# Volume per atom, density and band gap of crystals that contain sulfur from calculation

Calculations with vdW-DF in SIESTA supplied the volume per atom, density and band gap shown here for 11 crystals that contain sulfur. Only the formula is needed for the mean atomic mass, so it is not a result of the calculations.

| crystal | structure | volume per atom (Å³) | density (g/cm³) | band gap (eV) | mean atomic mass (u) |
|---|---|---|---|---|---|
| OsS2 | Pa-3 | 16.007 | 8.8 | 0.0 | 84.78 |
| ZrSiS | P4/nmm | 17.903 | 4.7 | 0.0 | 50.46 |
| ZnHg3Se2S2 | P3m1 | 27.728 | 6.7 | 0.0 | 111.15 |
| Nb3S4 | P6_3/m | 20.314 | 4.8 | 0.0 | 58.14 |
| Cd5TeSeS3 | Imm2 | 29.681 | 4.8 | 0.4 | 86.48 |
| HgS | P3_221 | 24.199 | 8.0 | 0.7 | 116.33 |
| ZnCdSeS | P3m1 | 25.812 | 4.6 | 0.8 | 72.21 |
| LiBS2 | R3m | 16.133 | 2.1 | 0.9 | 20.47 |
| MgCdSeS | P3m1 | 27.486 | 3.7 | 1.2 | 61.94 |
| Li4GeS4 | Cmcm | 20.102 | 2.1 | 1.8 | 25.40 |
| KPH2SO3 | Cm | 15.022 | 2.1 | 4.5 | 19.02 |

In general, a higher density goes with a smaller band gap in this table. For HgS (density 8.0 g/cm³, band gap 0.7 eV) and ZrSiS (density 4.7 g/cm³, band gap 0.0 eV), the tendency fails: the higher density belongs to HgS, yet its band gap is larger.